The table below lists the elastic constant C44, elastic constant C11, minimum optical phonon frequency and minimum direct gap of 8 crystals of space group P-43m. All values were calculated with LDA in VASP 6.6.1.

| crystal | C44 (GPa) | C11 (GPa) | min. optical phonon at Γ (cm⁻¹) | minimum direct gap (eV) |
|---|---|---|---|---|
| Cd4Te3Se | 21.5 | 61 | 35.0 | 0.5 |
| Na2Cd3Te4 | 9.3 | 45 | 36.4 | 0.9 |
| Na2Zn3Te4 | 5.9 | 52 | 51.0 | 1.0 |
| Zn4Te3Se | 35.9 | 81 | 53.3 | 1.0 |
| Si3SnC4 | 196.0 | 342 | 221.4 | 1.8 |
| Na2Mg3Te4 | 8.7 | 42 | 53.1 | 2.1 |
| Na2Ca3Te4 | 4.5 | 29 | 35.1 | 2.9 |
| InB3N4 | 171.9 | 477 | 277.4 | 3.4 |

Comparing any two crystals in the table, the one with the higher minimum optical phonon frequency will usually have the higher elastic constant C11 too. This is a general pattern rather than a rule without exceptions. Na2Mg3Te4 does not follow this pattern. Its minimum optical phonon frequency of 53.1 cm⁻¹ is higher than the 35.0 cm⁻¹ of Cd4Te3Se, yet its elastic constant C11, 42 GPa, is lower than that of Cd4Te3Se (61 GPa). The 4 crystals that contain sodium have a mean minimum optical phonon frequency of 43.9 cm⁻¹, while the rest have a mean of 146.8 cm⁻¹.